## Mean nearest-neighbour distance and density of crystals of space group P4/mmm that contain molybdenum

Calculated values of mean nearest-neighbour distance and density for 12 crystals of space group P4/mmm that contain molybdenum follow. All runs used MACE-MPA-0 in MACE 0.3.16.

```
crystal,mean nearest-neighbour distance (Å),density (g/cm³)
ZrMoC2,2.265,7.5
WMo3,2.734,12.4
Nb5Mo3,2.784,9.1
TiAl6Mo,2.659,4.2
CrMoC2,2.111,7.6
V5Mo3,2.645,7.9
Li2TiMoO6,2.006,3.6
TaMo,2.787,13.6
Ta5Mo3,2.782,14.4
Ta3Mo,2.832,15.2
WMo5,2.733,11.7
ZrHfMo2N4,2.203,9.6
```

The mean nearest-neighbour distance ranges from 2.006 Å for Li2TiMoO6 to 2.832 Å for Ta3Mo. As a rule, a larger mean nearest-neighbour distance goes with a higher density in this table. TiAl6Mo runs against this: its mean nearest-neighbour distance is larger than that of ZrHfMo2N4 (2.659 Å against 2.203 Å), but its density is lower (4.2 g/cm³ against 9.6 g/cm³).